# Outward shift of the neighbours, defect formation energy and maximum shift of a host atom for point defects in crystals that contain bismuth

The table below gives calculated outward shift of the neighbours, defect formation energy and maximum shift of a host atom for 8 point defects in crystals that contain bismuth, obtained with PBE as implemented in the unnamed code.

```
crystal     crystal structure                                             defect  mean outward shift of neighbours (Å)  defect formation energy (eV)  max. shift of a host atom (Å)
GaBiO3                    R3c                Bi-on-Ga antisite, cell of 30 atoms                                  0.25                          3.32                           0.34
BiFeO3                    R3c                Bi-on-Fe antisite, cell of 30 atoms                                  0.24                          2.06                           0.30
AlInBiAs                   Pm  Bi-on-In antisite (site 1 of 2), cell of 32 atoms                                  0.15                          0.78                           0.27
Li4CuAgBi2                R3m                Ag-on-Cu antisite, cell of 32 atoms                                  0.08                         -0.27                           0.11
La4BiSb3                Pm-3m        La vacancy (next to 6 Sb), cell of 31 atoms                                  0.05                          5.42                           0.05
Rb2Bi3                   Fmmm        Rb vacancy (10-fold site), cell of 29 atoms                                  0.04                          0.95                           0.15
ZrCoBi           half-Heusler                       Co vacancy, cell of 47 atoms                                 -0.03                          1.56                           0.03
HfPdBi                   I4mm                Hf-on-Bi antisite, cell of 27 atoms                                 -0.08                         -0.37                           0.22
```

The Bi-on-Ga antisite in GaBiO3 has the largest maximum shift of a host atom of all entries, at 0.34 Å. At the other end is the Co vacancy in ZrCoBi, with 0.03 Å. In most cases, the entries with a larger outward shift of the neighbours are also those with a larger maximum shift of a host atom. The La vacancy in La4BiSb3 and the Hf-on-Bi antisite in HfPdBi go against this tendency. The outward shift of the neighbours of the La vacancy in La4BiSb3 is larger (0.05 Å compared with -0.08 Å), but its maximum shift of a host atom, at 0.05 Å, is smaller than the 0.22 Å of the Hf-on-Bi antisite in HfPdBi. The pure elements serve as the source and sink of exchanged atoms, and all defects are neutral.